For 17 single layers I ran PBEsol calculations in VASP. The table gives the resulting mean nearest-neighbour distance and band gap.

| crystal | mean nearest-neighbour distance (Å) | band gap (eV) |
|---|---|---|
| In4TeS3 | 2.5646 | 1.83 |
| In2Si2TeS5 | 2.2778 | 1.65 |
| Si3AsP2 | 2.2868 | 1.48 |
| W2MoTe3Se3 | 2.5847 | 1.34 |
| W4Te5Se3 | 2.6036 | 1.32 |
| Pt2TeSeS2 | 2.4619 | 1.12 |
| TiMoSe2S2 | 2.4346 | 0.00 |
| HfSn2Te3Se2S | 2.7071 | 0.00 |
| NbWTe4 | 2.7290 | 0.00 |
| Zr3HfSn4Se16 | 2.6790 | 0.00 |
| Ti2Te3S | 2.5725 | 0.00 |
| Hf2Ti2TeSe3S4 | 2.4861 | 0.00 |
| CuGeO2 | 1.9488 | 0.00 |
| HfTiSe6 | 2.5249 | 0.00 |
| NbWTeSeS2 | 2.4827 | 0.00 |
| TaNbPdS6 | 2.3902 | 0.00 |
| NbWTe2Se2 | 2.6045 | 0.00 |

I find no clear relation between the mean nearest-neighbour distance and the band gap in this table. The mean nearest-neighbour distance is largest for NbWTe4, with 2.7290 Å, and smallest for CuGeO2, with 1.9488 Å.